None of the numbers below were measured. The ionisation energy, electron affinity and minimum direct gap of these 10 films with (110) faces were calculated with PBE0@PBE in GPAW. The crystal structures were relaxed beforehand with PBE, a different method from the one used for these values.

| crystal | crystal structure | film | ionisation energy (eV) | electron affinity (eV) | minimum direct gap (eV) |
|---|---|---|---|---|---|
| HfSiO4(110) | I4_1/amd | 7.0 Å | 9.512 | 2.8 | 6.738 |
| HfSnO4(110) | I4_1/amd | 9.6 Å | 8.826 | 4.5 | 4.349 |
| Zn3SO2(110) | Cmc2_1 | 10.4 Å | 7.943 | 4.1 | 3.836 |
| LiPS3(110) | C2/m | 5.6 Å | 7.533 | 3.5 | 3.985 |
| HfSnS4(110) | I4_1/a | 4.4 Å | 6.966 | 4.0 | 2.958 |
| MgO(110) | rock salt | 15.0 Å | 6.382 | 2.0 | 4.396 |
| ZnTe(110) | zinc blende | 13.1 Å | 6.093 | 3.0 | 3.058 |
| SnS(110) | Pnma | 7.6 Å | 5.910 | 3.6 | 2.286 |
| SiGe(110) | zinc blende | 7.9 Å, H-capped | 5.335 | 2.7 | 2.609 |
| C(110) | diamond | 16.4 Å, H-capped | 3.871 | 0.5 | 3.338 |

Here minimum direct gap and ionisation energy go hand in hand. Where the minimum direct gap is larger, the ionisation energy is usually higher too. Not every crystal fits. MgO(110) has a minimum direct gap of 4.396 eV and Zn3SO2(110) one of 3.836 eV, so the minimum direct gap of MgO(110) is larger. Yet the ionisation energy of MgO(110) is lower: 6.382 eV against 7.943 eV.

The 4 crystals that contain oxygen have a mean minimum direct gap of 4.830 eV, compared with 3.039 eV for the rest. HfSiO4(110) has the largest minimum direct gap in the table, at 6.738 eV, and SnS(110) the smallest, at 2.286 eV. With 4.349 eV and 4.396 eV, HfSnO4(110) and MgO(110) are almost twins in minimum direct gap. Their ionisation energy is another matter: 8.826 eV for HfSnO4(110), 6.382 eV for MgO(110).